Calculations with r2SCAN in GPAW 26.7.0 provided the electron affinity, minimum direct gap and ionisation energy of 11 films that contain silicon, which are listed in the table below. The structures were taken from an earlier relaxation with PBE.

```
crystal           crystal structure                    film  electron affinity (eV)  minimum direct gap (eV)  ionisation energy (eV)
CdSiAs2(11-20)                    –  8 Å, As at the surface                    4.57                      0.7                   5.090
Si2GeC(100)                  Pmn2_1                   8.6 Å                    4.43                      0.9                   4.959
SiSe2(110)                    I-42d                   8.0 Å                    4.31                      2.2                   6.461
Si3Sn(11-20)                    R3m         8.1 Å, H-capped                    3.44                      1.4                   4.830
SiGe(100)                      Pnma        16.3 Å, H-capped                    3.75                      0.7                   4.458
Mg3Si3Se2O7(001)                  –  7 Å, Se at the surface                    3.72                      1.5                   5.184
SiC(110)                zinc blende        20.1 Å, H-capped                    3.32                      2.0                   5.256
SiGe3(11-20)                   P3m1        12.0 Å, H-capped                    3.46                      1.3                   4.594
SiGeSn(010)                      Cm         4.2 Å, H-capped                    3.01                      2.2                   5.156
SiGeSn2(110)                   C2/m         6.1 Å, H-capped                    3.44                      2.0                   5.303
HfSiSe(100)                  P4/nmm                   3.6 Å                    4.80                      0.2                   5.003
```

A mean minimum direct gap of 1.9 eV is found for the 3 crystals that contain tin, compared with 1.2 eV for the rest. The electron affinity and the minimum direct gap tend to move in opposite directions: where the electron affinity is larger, the minimum direct gap is mostly smaller. One counterexample is SiSe2(110), whose electron affinity of 4.31 eV is larger than that of Si3Sn(11-20) (3.44 eV). Its minimum direct gap of 2.2 eV is nevertheless larger than the 1.4 eV found for Si3Sn(11-20).